Calculated minimum direct gap, ionisation energy and electron affinity of films with (001) faces

Using vdW-DF-C09 as implemented in SIESTA, we computed the minimum direct gap, ionisation energy and electron affinity of 6 films with (001) faces. The table below summarizes these values. The crystal structures used here had been relaxed beforehand with a different method, PBEsol.

| crystal | crystal structure | film | minimum direct gap (eV) | ionisation energy (eV) | electron affinity (eV) |
|---|---|---|---|---|---|
| Si(001) | C2/m | 11.0 Å, H-capped | 1.259 | 5.022 | 4.0 |
| SrZnO2(001) | Pnma | 11.3 Å | 1.974 | 5.080 | 3.1 |
| Mg2ZnO3(001) | C2/m | 5.7 Å | 2.369 | 5.702 | 3.5 |
| TiO2(001) | I4_1/amd | 9.6 Å | 1.814 | 6.105 | 4.7 |
| HfO2(001) | Pbca | 15.1 Å | 3.416 | 7.181 | 3.9 |
| SiGeO4(001) | P2_1 | 14.1 Å | 2.939 | 7.974 | 5.1 |

As a rule, though not without exceptions, a higher ionisation energy goes along with a larger minimum direct gap in this set. Compare TiO2(001) with SrZnO2(001). The ionisation energy is higher for TiO2(001) (6.105 eV against 5.080 eV), but the minimum direct gap of TiO2(001) is smaller (1.814 eV against 1.974 eV). The minimum direct gap ranges from 1.259 eV for Si(001) up to 3.416 eV for HfO2(001).